Band gap, electron affinity and ionisation energy across films with (001) faces

SIESTA calculations with vdW-DF-C09 gave the band gap, electron affinity and ionisation energy of the 8 films with (001) faces set out in the table. These runs used structures relaxed previously with PBE.

```
crystal           crystal structure                    film  band gap (eV)  electron affinity (eV)  ionisation energy (eV)
SiGeO4(001)                    P2/c                   4.7 Å           3.46                    4.33                   7.796
TaNO(001)                    P2_1/c                   7.7 Å           1.83                    4.92                   6.746
MgSiO3(001)                       –   7 Å, O at the surface           3.21                    3.54                   6.745
Mg3Si3S2O7(001)                   –   7 Å, S at the surface           1.61                    4.36                   5.971
HfO2(001)                    rutile                  14.6 Å           3.51                    1.93                   5.438
Mg3Si3Se2O7(001)                  –  7 Å, Se at the surface           0.96                    4.02                   4.983
ZrTiO4(001)                    P2_1                   5.1 Å           2.64                    1.76                   4.399
NaLuO2(001)                I4_1/amd                   7.5 Å           3.05                    1.16                   4.214
```

There is a general tendency in the table for a larger electron affinity to go with a higher ionisation energy, although it does not hold for every pair. TaNO(001) goes against this: its electron affinity is larger than that of SiGeO4(001) (4.92 eV against 4.33 eV), yet its ionisation energy is lower (6.746 eV against 7.796 eV).

For ionisation energy, the extremes are SiGeO4(001) at 7.796 eV and NaLuO2(001) at 4.214 eV, the former being the highest and the latter the lowest in the set. Splitting the table, the 4 crystals that contain silicon average 6.374 eV in ionisation energy, and the rest average 5.199 eV. Nearly matching electron affinity values, 4.33 eV for SiGeO4(001) and 4.36 eV for Mg3Si3S2O7(001), sit alongside a clear difference in ionisation energy, 7.796 eV against 5.971 eV.